On the minimum optical phonon frequency, density, volume per atom and maximum zone-centre phonon frequency without LO shift of crystals of space group P-43m that contain germanium

This table holds calculated minimum optical phonon frequency, density, volume per atom and maximum zone-centre phonon frequency without LO shift for 9 crystals of space group P-43m that contain germanium, obtained with LDA in VASP.

| crystal | min. optical phonon at Γ (cm⁻¹) | density (g/cm³) | volume per atom (Å³) | max. phonon at Γ, no LO shift (cm⁻¹) |
|---|---|---|---|---|
| Sr4GeBr4 | 38.4 | 3.59 | 38.12 | 164 |
| TaSi3Ge4 | 51.8 | 5.25 | 21.99 | 359 |
| TiSi3Ge4 | 66.8 | 4.03 | 21.76 | 368 |
| Si3Ge5 | 82.9 | 4.33 | 21.46 | 404 |
| Ta4GeC3 | 95.9 | 11.02 | 15.68 | 700 |
| Si7Ge | 109.0 | 2.78 | 20.12 | 501 |
| Nb4GeC3 | 113.8 | 6.35 | 15.71 | 652 |
| Ge5C3 | 138.3 | 5.81 | 14.26 | 616 |
| Si4GeC3 | 200.7 | 3.68 | 12.47 | 661 |

- For volume per atom, the extremes were Sr4GeBr4 at 38.12 Å³ and Si4GeC3 at 12.47 Å³.
- A larger volume per atom tended to go with a lower minimum optical phonon frequency.
- One exception was Si7Ge: its volume per atom was larger than that of Ta4GeC3 (20.12 Å³ against 15.68 Å³), yet its minimum optical phonon frequency was higher (109.0 cm⁻¹ against 95.9 cm⁻¹).
- The mean volume per atom was 14.53 Å³ for the 4 crystals that contain carbon, against 24.69 Å³ for the rest.